For 12 crystals that contain boron, the table gives the density of states near the Fermi level, density and volume per atom. The values come from calculations with PBE, carried out in VASP. No calculation enters the mean atomic mass. It is derived from the formula of each crystal.

```
crystal	DOS within 0.2 eV of the Fermi level (states/eV per atom)	mean atomic mass (u)	density (g/cm³)	volume per atom (Å³)
Hf6AlBSb (P-6)	0.5	137	11.67	19.452
TaMoB2 (R-3m)	0.3	75	10.69	11.595
LuRh3B2 (P6/mmm)	0.4	84	10.69	13.088
Au2BC2 (I4/mmm)	0.2	86	9.78	14.557
Ni5B (I4/mmm)	1.0	51	8.03	10.485
MnMoB2 (I4_1md)	0.5	43	7.56	9.467
TmMn2B2C (I4/mmm)	1.5	52	7.46	11.589
Fe2BSb (P2_1)	0.7	61	7.27	13.948
In2B (Pnnm)	0.3	80	6.77	19.651
BSb (CsCl type)	0.5	66	6.72	16.388
Cu2BC2 (I4/mmm)	0.3	32	5.45	9.875
Ti6AlBSb (P-6)	0.7	50	5.08	16.240
```

Where the volume per atom is larger, the mean atomic mass is usually higher too. One exception is Ti6AlBSb. Its volume per atom of 16.240 Å³ exceeds the 11.595 Å³ of TaMoB2, but its mean atomic mass (50 u) is lower than that of TaMoB2 (75 u). A further exception appears when BSb is compared with LuRh3B2. Here BSb shows the larger volume per atom (16.388 Å³ against 13.088 Å³). Yet its mean atomic mass of 66 u is lower than the 84 u found for LuRh3B2. The volume per atom is largest for In2B (19.651 Å³). It is smallest for MnMoB2 (9.467 Å³). Hf6AlBSb and In2B have nearly the same volume per atom, 19.452 Å³ and 19.651 Å³. Their mean atomic masses differ clearly, at 137 u and 80 u. For the 4 crystals that contain antimony, the mean volume per atom is 16.507 Å³. It is 12.538 Å³ for all other crystals.